# Calculated density and effective hole mass for crystals that contain sulfur

We calculated density and effective hole mass for 8 crystals that contain sulfur with PBE+D3(BJ), using GPAW. The table gives the results.

<table>
<tr><th>crystal</th><th>density (g/cm³)</th><th>hole mass (mₑ)</th></tr>
<tr><td>Al4SeS3 (P-6m2)</td><td>2.7</td><td>0.567</td></tr>
<tr><td>Ga3Te2S (C2/m)</td><td>5.0</td><td>0.383</td></tr>
<tr><td>In2SeS (P6_3mc)</td><td>5.1</td><td>0.203</td></tr>
<tr><td>ZrHf3Se2S6 (Pm)</td><td>6.1</td><td>0.400</td></tr>
<tr><td>BiSCl (Pnma)</td><td>6.1</td><td>0.701</td></tr>
<tr><td>HfS2 (P6_3mc)</td><td>6.1</td><td>0.743</td></tr>
<tr><td>Mo4Se7S (P3m1)</td><td>6.9</td><td>1.084</td></tr>
<tr><td>W2Mo2Te3Se4S (Pm)</td><td>8.5</td><td>1.163</td></tr>
</table>

In most cases, the effective hole mass increases as the density does. Against this tendency, In2SeS has a higher density than Al4SeS3 (5.1 g/cm³ against 2.7 g/cm³) and still a smaller effective hole mass (0.203 mₑ against 0.567 mₑ). W2Mo2Te3Se4S has the highest density in the table, 8.5 g/cm³. The lowest density, 2.7 g/cm³, belongs to Al4SeS3.